The following table lists 7 crystals of space group P6_3/mmc together with their density and volume per atom, values that were obtained from PBE calculations carried out in VASP. Whereas the other quantities were calculated, the mean atomic mass is obtained directly from the formula of each crystal.

```
crystal   density (g/cm³)  mean atomic mass (u)  volume per atom (Å³)
K3Rh                 2.42                 55.05                  37.8
Ru2SiGe3             6.70                 74.69                  18.5
In2Te2O              6.78                100.17                  24.5
RuSnC2               8.03                 60.95                  12.6
RuS2                 4.72                 55.06                  19.4
Os2O                18.12                132.15                  12.1
Co3W2               13.65                108.90                  13.2
```

On the whole, crystals with a higher mean atomic mass also tend to have a higher density, although the tendency is not without exceptions. Ru2SiGe3 runs against this tendency: its mean atomic mass of 74.69 u is higher than that of RuSnC2 (60.95 u), yet its density, 6.70 g/cm³, is lower than the 8.03 g/cm³ found for RuSnC2. Although the atoms of Ru2SiGe3 are heavier, it is the less dense of the two, because they take up more room, with a volume per atom of 18.5 Å³ against 12.6 Å³ for RuSnC2. Of all the crystals listed, Os2O shows the highest density (18.12 g/cm³), while the lowest density belongs to K3Rh (2.42 g/cm³).